Using MACE 0.3.16 at the MACE-MPA-0 level, we computed the formation energy and mean nearest-neighbour distance of 10 crystals of space group Pnma. The table collects these results. The mean atomic mass in the table is not a result of the calculations. It follows from the formula alone.

```json
[
  {"crystal": "Ni2Si", "mean atomic mass (u)": 48, "formation energy (eV/atom)": -0.56, "mean nearest-neighbour distance (Å)": 2.33},
  {"crystal": "MgAuP", "mean atomic mass (u)": 84, "formation energy (eV/atom)": -0.30, "mean nearest-neighbour distance (Å)": 2.53},
  {"crystal": "BiSeCl", "mean atomic mass (u)": 108, "formation energy (eV/atom)": -0.74, "mean nearest-neighbour distance (Å)": 2.88},
  {"crystal": "FeAs", "mean atomic mass (u)": 65, "formation energy (eV/atom)": -0.23, "mean nearest-neighbour distance (Å)": 2.31},
  {"crystal": "Co2P", "mean atomic mass (u)": 50, "formation energy (eV/atom)": -0.54, "mean nearest-neighbour distance (Å)": 2.17},
  {"crystal": "ScHO2", "mean atomic mass (u)": 19, "formation energy (eV/atom)": -2.78, "mean nearest-neighbour distance (Å)": 1.45},
  {"crystal": "BaAl2Si2", "mean atomic mass (u)": 49, "formation energy (eV/atom)": -0.30, "mean nearest-neighbour distance (Å)": 2.69},
  {"crystal": "TiPtSi", "mean atomic mass (u)": 90, "formation energy (eV/atom)": -1.02, "mean nearest-neighbour distance (Å)": 2.49},
  {"crystal": "Ba2CdSe3", "mean atomic mass (u)": 104, "formation energy (eV/atom)": -1.59, "mean nearest-neighbour distance (Å)": 2.89},
  {"crystal": "CsI3", "mean atomic mass (u)": 128, "formation energy (eV/atom)": -1.03, "mean nearest-neighbour distance (Å)": 3.18}
]
```

Crystals with a higher mean atomic mass mostly have a larger mean nearest-neighbour distance as well, although this is a tendency rather than a strict rule. FeAs and BaAl2Si2 go against this. The mean atomic mass is higher for FeAs (65 u) than for BaAl2Si2 (49 u), whereas the mean nearest-neighbour distance of FeAs, 2.31 Å, is smaller than that of BaAl2Si2, 2.69 Å. A second exception is Co2P compared with Ni2Si: the mean atomic mass of Co2P is higher (50 u against 48 u), yet its mean nearest-neighbour distance is smaller (2.17 Å against 2.33 Å). No crystal in the table exceeds CsI3 in mean nearest-neighbour distance (3.18 Å), and none falls below ScHO2 (1.45 Å).